The table below lists the effective hole mass, band gap and mean nearest-neighbour distance of 8 crystals that contain sodium, calculated with PBE in GPAW 26.7.0.

```json
[
  {"crystal": "NaF (CsCl type)", "hole mass (mₑ)": 2.7, "band gap (eV)": 5.681, "mean nearest-neighbour distance (Å)": 2.48},
  {"crystal": "BaNa2S2 (P-3m1)", "hole mass (mₑ)": 1.0, "band gap (eV)": 2.919, "mean nearest-neighbour distance (Å)": 2.91},
  {"crystal": "Na3IO (Pm-3m)", "hole mass (mₑ)": 1.3, "band gap (eV)": 2.009, "mean nearest-neighbour distance (Å)": 2.57},
  {"crystal": "Na2TaNbO6 (P4/m)", "hole mass (mₑ)": 1.7, "band gap (eV)": 1.942, "mean nearest-neighbour distance (Å)": 2.10},
  {"crystal": "NaSn2BiO6 (P4mm)", "hole mass (mₑ)": 1.0, "band gap (eV)": 1.399, "mean nearest-neighbour distance (Å)": 2.08},
  {"crystal": "NaCuTe2H2 (Pccm)", "hole mass (mₑ)": 0.7, "band gap (eV)": 1.344, "mean nearest-neighbour distance (Å)": 2.01},
  {"crystal": "Ba2NaLiAs2 (P-62m)", "hole mass (mₑ)": 0.3, "band gap (eV)": 0.685, "mean nearest-neighbour distance (Å)": 3.12},
  {"crystal": "Na3AgO (Pm-3m)", "hole mass (mₑ)": 0.3, "band gap (eV)": 0.339, "mean nearest-neighbour distance (Å)": 2.53}
]
```

In the table, NaF has the largest band gap and Na3AgO the smallest, with values of 5.681 eV and 0.339 eV respectively. On the whole, crystals with a larger band gap also tend to have a larger effective hole mass, although the trend is not without exceptions. BaNa2S2 is one case that doesn't fit. Its band gap of 2.919 eV is larger than the 1.942 eV of Na2TaNbO6. Its effective hole mass of 1.0 mₑ is smaller than the 1.7 mₑ of Na2TaNbO6. Band gaps calculated with PBE are usually smaller than the measured ones.